The table that follows reports the elastic constant C33, formation energy, density and volume per atom of 6 crystals that contain iridium, each calculated with PET-OMat-S in UPET 0.3.1.

```
crystal              C33 (GPa)  formation energy (eV/atom)  density (g/cm³)  volume per atom (Å³)
PtIr3Sn4 (R3)           158.00                     -0.1527             13.8                18.703
Al6CuIrMo (I4mm)        146.36                     -0.1727              5.5                17.334
Al6CuIr (P-6m2)         211.40                     -0.3020              5.5                15.676
AlCuIr (P3m1)           304.39                     -0.2364             11.3                13.865
Al4GaIr5 (P4/mmm)       294.88                     -0.8362             13.7                13.816
Al6Co2NiIr3 (P-3m1)     349.41                     -0.7820              9.8                12.884
```

In general, the elastic constant C33 is lower where the volume per atom is larger, although the trend is not strict. Compare PtIr3Sn4 with Al6CuIrMo. The volume per atom is larger for PtIr3Sn4 (18.703 Å³ against 17.334 Å³), but the elastic constant C33 of PtIr3Sn4 is higher (158.00 GPa against 146.36 GPa). The elastic constant C33 ranges from 146.36 GPa for Al6CuIrMo up to 349.41 GPa for Al6Co2NiIr3.